Below are 10 crystals that contain tungsten with their minimum optical phonon frequency, elastic constant C12, Young's modulus and maximum zone-centre phonon frequency without LO shift. All values were calculated in LAMMPS 22 Jul 2025 at the EAM level.

| crystal | structure | min. optical phonon at Γ (cm⁻¹) | C12 (GPa) | Young's modulus (GPa) | max. phonon at Γ, no LO shift (cm⁻¹) |
|---|---|---|---|---|---|
| TaAl10W | P312 | 36.0 | 70.99 | 52 | 285 |
| TaW7 | Pm-3 | 107.2 | 152.38 | 351 | 282 |
| TiW4 | R-3m | 136.6 | 159.77 | 323 | 303 |
| Ti5W3 | Im-3m | 86.4 | 167.13 | 208 | 321 |
| Fe7W | Im-3m | 119.4 | 167.36 | 243 | 324 |
| Ta7W | Im-3m | 77.1 | 168.20 | 199 | 176 |
| TaFe8W3 | P3m1 | 88.8 | 176.83 | 260 | 443 |
| CoW7 | Im-3m | 108.1 | 185.39 | 357 | 244 |
| TaW6 | R-3 | 100.1 | 196.38 | 368 | 210 |
| W6Mo | R-3 | 126.7 | 200.19 | 396 | 244 |

On the whole, crystals with a higher minimum optical phonon frequency also have a higher Young's modulus, though not without exception. TiW4 goes against this: its minimum optical phonon frequency is higher than that of TaW6 (136.6 cm⁻¹ against 100.1 cm⁻¹), yet its Young's modulus of 323 GPa is lower than the 368 GPa of TaW6.

Fe7W and TaW7 likewise break the pattern. Although the minimum optical phonon frequency of Fe7W is higher (119.4 cm⁻¹ against 107.2 cm⁻¹), its Young's modulus is lower (243 GPa against 351 GPa). The highest minimum optical phonon frequency in the table is that of TiW4 (136.6 cm⁻¹), the lowest that of TaAl10W (36.0 cm⁻¹). Averaged over the 5 crystals that contain tantalum, the minimum optical phonon frequency is 81.8 cm⁻¹. The remaining crystals average 115.4 cm⁻¹.